### Substitution energy and change in volume per atom for a set of point defects in crystals that contain selenium

For 14 point defects in crystals that contain selenium, the substitution energy and change in volume per atom were calculated with LDA, using VASP. The values are collected below.

\begin{tabular}{lrrrr}
\hline
crystal & crystal structure & defect & substitution energy (eV) & change in volume (\%) \\
\hline
Mg4Se3S & R3m & Sb-doped, cell of 32 atoms & 3.39 & 1.71 \\
WSe2 & P6\_3/mmc & Sn-doped, cell of 24 atoms & 2.90 & 1.57 \\
Mg6SeS5 & P3m1 & As-doped, cell of 48 atoms & 2.83 & 0.13 \\
MgZnCd4Se6 & Pm & Sb-doped, cell of 24 atoms & 2.09 & 1.46 \\
InMo3Se3 & P6\_3/m & Bi-doped, cell of 28 atoms & 1.52 & -2.15 \\
Sc2ZrAs2Se2 & Pmmm & P-doped, cell of 28 atoms & 1.16 & -0.38 \\
Sn2TeSe & R-3m & Bi-doped, cell of 28 atoms & 0.69 & 0.34 \\
LaSe & rock salt & P-doped, cell of 32 atoms & 0.64 & -0.07 \\
CdSe & zinc blende & Te-doped, cell of 32 atoms & 0.43 & 1.21 \\
Zn2CdSe3 & P3m1 & Cl-doped, cell of 24 atoms & 0.37 & 0.87 \\
LaY3Se4 & Pm-3m & Sr-doped, cell of 32 atoms & 0.02 & 0.08 \\
PdTeSe & P3m1 & S-doped, cell of 27 atoms & 0.00 & -0.67 \\
Ge2SnTe2Se & P3m1 & In-doped, cell of 24 atoms & -0.20 & 0.25 \\
Hg3Te2Se & P3m1 & I-doped, cell of 24 atoms & -0.25 & 3.30 \\
\hline
\end{tabular}

The largest change in volume per atom in the set belongs to I-doped Hg3Te2Se at 3.30 %, the smallest to Bi-doped InMo3Se3 at -2.15 %. The changes in volume per atom do not follow the substitution energies in any clear way in these data.

For these energies, the defects are taken as neutral and the atoms are exchanged with the pure elements.